For 6 crystals of space group P3m1 we calculated the density, mean nearest-neighbour distance and formation energy with PBEsol in Quantum ESPRESSO 7.5, and the results are gathered in the table below. The mean atomic mass is included for reference and is fixed by the formula, not by any calculation.

```
crystal,density (g/cm³),mean nearest-neighbour distance (Å),mean atomic mass (u),formation energy (eV/atom)
Ge11Sn5,5.488,2.54,87.03,0.064
AlGa2InAs4,5.003,2.48,72.62,-0.282
Al3SbP2,3.176,2.41,44.11,-0.356
Ga2BAs3,5.295,2.26,62.50,-0.036
ZnPbTe2,6.266,2.80,131.94,-0.234
ScIn3N4,6.142,2.13,55.68,-0.471
```

The formation energy ranges from -0.471 eV/atom for ScIn3N4 up to 0.064 eV/atom for Ge11Sn5. Sorting the table by formation energy shows the mean atomic mass mostly rising with it, so crystals with a higher formation energy usually have a higher mean atomic mass. The tendency does not hold for Ge11Sn5 and ZnPbTe2. Although the formation energy of Ge11Sn5 is higher (0.064 eV/atom against -0.234 eV/atom), its mean atomic mass is lower than that of ZnPbTe2 (87.03 u against 131.94 u).